The table below lists the longitudinal speed of sound and maximum zone-centre phonon frequency without LO shift of 15 crystals of space group I4mm. All values were calculated with PET-OMAD-S in UPET 0.3.1.

| crystal | longitudinal speed of sound (km/s) | max. phonon at Γ, no LO shift (cm⁻¹) |
|---|---|---|
| Pt6BiSb | 3.50 | 162.7 |
| SrGa3Pt | 3.70 | 203.0 |
| CuAgRu | 4.85 | 224.8 |
| SrMg2InSn | 3.85 | 231.4 |
| AlCu2Ag2 | 4.30 | 279.1 |
| VSiGe | 7.04 | 339.4 |
| Ti3NbGe2 | 5.62 | 340.8 |
| Ti3TaGe2 | 5.15 | 347.8 |
| WSiGe | 6.02 | 356.5 |
| CaIrSi3 | 5.05 | 390.9 |
| Ba3Zr2Te3S4 | 3.48 | 418.3 |
| ZrIrSi3 | 5.28 | 480.5 |
| ZrHfAlN3 | 7.25 | 645.2 |
| Ti2NbCN2 | 8.75 | 691.8 |
| HfTiNbC3 | 7.33 | 696.9 |

Of all crystals in the table, HfTiNbC3 has the highest maximum zone-centre phonon frequency without LO shift, at 696.9 cm⁻¹. The lowest maximum zone-centre phonon frequency without LO shift belongs to Pt6BiSb, at 162.7 cm⁻¹. On the whole, the crystals with the higher maximum zone-centre phonon frequency without LO shift are also those with the higher longitudinal speed of sound. Compare Ba3Zr2Te3S4 with CuAgRu. The maximum zone-centre phonon frequency without LO shift is 418.3 cm⁻¹ for Ba3Zr2Te3S4 and 224.8 cm⁻¹ for CuAgRu. The longitudinal speed of sound, however, is 3.48 km/s for Ba3Zr2Te3S4 and 4.85 km/s for CuAgRu, so it is lower for Ba3Zr2Te3S4.